### Films with (110) faces: band gap, electron affinity and ionisation energy

The table lists 10 films with (110) faces with their band gap, electron affinity and ionisation energy, calculated with LDA in GPAW 26.7.0. Prior to these calculations, all structures had been relaxed with PBEsol.

```
crystal	crystal structure	film	band gap (eV)	electron affinity (eV)	ionisation energy (eV)
InAs(110)	zinc blende	17.2 Å	0.302	4.719	5.02
InP(110)	zinc blende	12.5 Å	1.039	4.263	5.30
GaAlAs2(110)	Pmn2_1	3.6 Å	0.287	4.743	5.03
GaN(110)	zinc blende	7.9 Å	1.597	4.518	6.12
CsTlICl(110)	P4mm	6.8 Å	3.167	1.957	5.12
Pb2SeS(110)	P2/m	7.4 Å	0.713	4.359	5.07
MgCdTe2(110)	I-42d	4.6 Å	2.476	3.362	5.84
CdS(110)	zinc blende	6.2 Å	1.606	4.467	6.07
SiGeO4(110)	C222_1	15.0 Å	4.130	4.418	8.55
CdSe(110)	zinc blende	4.3 Å	1.761	4.155	5.92
```

The electron affinity of GaAlAs2(110), 4.743 eV, is the largest electron affinity in the table. At the other end stands CsTlICl(110) with 1.957 eV. A larger band gap tends to go with a smaller electron affinity, though not in every case. Against the tendency, the electron affinity of SiGeO4(110) is larger than that of CdSe(110) (4.418 eV against 4.155 eV), although SiGeO4(110) has the larger band gap (4.130 eV against 1.761 eV).